Below you will find 13 crystals that contain selenium. Their minimum direct gaps were calculated with mBJ, and VASP was the program used. The structures used here were relaxed beforehand with a different method, PBEsol. Strictly speaking, the mean atomic mass is not a result of these calculations but a value that follows from the formula. One caution: a calculation like this cannot show that all of these crystals can be made, and some of them exist only on paper.

```json
[
  {"crystal": "CdSe2O5 (C2/c)", "minimum direct gap (eV)": 4.253, "mean atomic mass (u)": 44},
  {"crystal": "ZnSe (R3m)", "minimum direct gap (eV)": 2.894, "mean atomic mass (u)": 72},
  {"crystal": "Zn4TeSe2S (Pmm2)", "minimum direct gap (eV)": 2.409, "mean atomic mass (u)": 72},
  {"crystal": "MgCdSeS (R3m)", "minimum direct gap (eV)": 2.346, "mean atomic mass (u)": 62},
  {"crystal": "Cd6SeS5 (P3m1)", "minimum direct gap (eV)": 2.249, "mean atomic mass (u)": 76},
  {"crystal": "ZnCdSeS (P3m1)", "minimum direct gap (eV)": 2.103, "mean atomic mass (u)": 72},
  {"crystal": "Zn6Cd2TeSeS6 (Pm)", "minimum direct gap (eV)": 1.948, "mean atomic mass (u)": 64},
  {"crystal": "YCu3Se3 (R-3)", "minimum direct gap (eV)": 1.820, "mean atomic mass (u)": 74},
  {"crystal": "OsSbSe (P2_1/c)", "minimum direct gap (eV)": 1.452, "mean atomic mass (u)": 130},
  {"crystal": "Cd2TeSe (P3m1)", "minimum direct gap (eV)": 1.410, "mean atomic mass (u)": 108},
  {"crystal": "Cd2Sn2SeS3 (Cm)", "minimum direct gap (eV)": 1.176, "mean atomic mass (u)": 80},
  {"crystal": "ZrSe2 (P2_1/c)", "minimum direct gap (eV)": 0.973, "mean atomic mass (u)": 83},
  {"crystal": "Pb5Se3S2 (C2/m)", "minimum direct gap (eV)": 0.875, "mean atomic mass (u)": 134}
]
```

- The largest minimum direct gap belongs to CdSe2O5, at 4.253 eV. At the other end sits Pb5Se3S2, whose minimum direct gap of 0.875 eV is the smallest in the table.
- One trend stands out: when the minimum direct gap is larger, the mean atomic mass is in most cases lower.
- Not every pair follows it. Compare ZnSe and MgCdSeS: the minimum direct gap of ZnSe is 2.894 eV, that of MgCdSeS is 2.346 eV, but for the mean atomic mass we find 72 u for ZnSe and 62 u for MgCdSeS, so the mean atomic mass of ZnSe is higher.